Table of band gaps for crystals that contain oxygen

The following table contains the band gaps of 19 crystals that contain oxygen. These values were obtained by calculation with LDA, run in VASP 6.6.1. Relaxation of the crystal structures had been carried out beforehand with PBEsol. The column of mean atomic mass followed from the formula alone and was not part of the calculated results.

<table>
<tr><th>crystal</th><th>band gap (eV)</th><th>mean atomic mass (u)</th></tr>
<tr><td>LaFeAsO (P4/nmm)</td><td>0.0</td><td>71.42</td></tr>
<tr><td>CsW2O6 (Fd-3m)</td><td>0.0</td><td>66.29</td></tr>
<tr><td>InCuO (Cmme)</td><td>0.0</td><td>64.79</td></tr>
<tr><td>ScGaHgO4 (R3m)</td><td>1.0</td><td>54.18</td></tr>
<tr><td>Ce3ZrO8 (C2/m)</td><td>1.9</td><td>53.30</td></tr>
<tr><td>CaNb2PbO6 (Amm2)</td><td>0.0</td><td>52.91</td></tr>
<tr><td>Sr3Co2Br2O5 (I4/mmm)</td><td>0.0</td><td>51.71</td></tr>
<tr><td>Ta2NbVO10 (Pmm2)</td><td>0.8</td><td>47.55</td></tr>
<tr><td>BaCaNb2O6 (P4/mmm)</td><td>0.0</td><td>45.92</td></tr>
<tr><td>RuO2 (rutile)</td><td>0.0</td><td>44.36</td></tr>
<tr><td>LuScSi2O7 (C2)</td><td>4.7</td><td>35.28</td></tr>
<tr><td>TiNb2VO8 (Cm)</td><td>0.0</td><td>34.38</td></tr>
<tr><td>ZrTiO4 (P2/c)</td><td>2.7</td><td>33.85</td></tr>
<tr><td>Ca2ScNbO6 (Pmm2)</td><td>2.4</td><td>31.40</td></tr>
<tr><td>ScAl2InO6 (Cm)</td><td>3.1</td><td>30.97</td></tr>
<tr><td>ZrSiO4 (C2/m)</td><td>4.3</td><td>30.55</td></tr>
<tr><td>NaScO2 (R-3m)</td><td>3.9</td><td>24.99</td></tr>
<tr><td>CaMgO4 (P2_1/c)</td><td>3.4</td><td>21.40</td></tr>
<tr><td>Mg2SiO4 (spinel)</td><td>4.9</td><td>20.10</td></tr>
</table>

Crystals with a larger band gap tended to have a lower mean atomic mass. One exception was Ce3ZrO8, whose band gap of 1.9 eV was larger than the 0.0 eV of TiNb2VO8, while its mean atomic mass, 53.30 u, was higher than that of TiNb2VO8, 34.38 u. The 3 crystals that contain silicon had a mean band gap of 4.6 eV, compared with 1.2 eV for the others.